### Mean nearest-neighbour distance, lattice parameter c and formation energy of crystals of the NiAs type

Let's look at 9 crystals of the NiAs type. We use GPAW 26.7.0 with r2SCAN to calculate their mean nearest-neighbour distance, lattice parameter c and formation energy, and the table sums them up. The mean atomic mass in the table doesn't come from the calculations. We get it straight from the formula.

| crystal | mean nearest-neighbour distance (Å) | mean atomic mass (u) | c (Å) | formation energy (eV/atom) |
|---|---|---|---|---|
| LiBr | 2.746 | 43.42 | 6.45 | −1.8241 |
| RuGe | 2.488 | 86.85 | 6.02 | −0.1553 |
| ZrSi | 2.754 | 59.65 | 6.78 | −0.5685 |
| AlP | 2.523 | 28.98 | 5.73 | −0.4382 |
| LiCl | 2.616 | 21.20 | 6.52 | −1.9492 |
| BaO | 2.756 | 76.66 | 6.65 | −2.6905 |
| TaC | 2.275 | 96.48 | 5.51 | −0.3875 |
| SiGe | 2.614 | 50.36 | 5.86 | 0.4626 |
| CdSe | 2.853 | 95.69 | 6.65 | −0.6171 |

- The table shows a clear tendency. Crystals whose lattice parameter c is larger mostly have a mean nearest-neighbour distance that is larger too.
- ZrSi breaks this: its lattice parameter c is 6.78 Å against 6.65 Å for CdSe, so it has the larger lattice parameter c, yet its mean nearest-neighbour distance of 2.754 Å is smaller than the 2.853 Å of CdSe.
- The lattice parameter c runs from 5.51 Å for TaC up to 6.78 Å for ZrSi.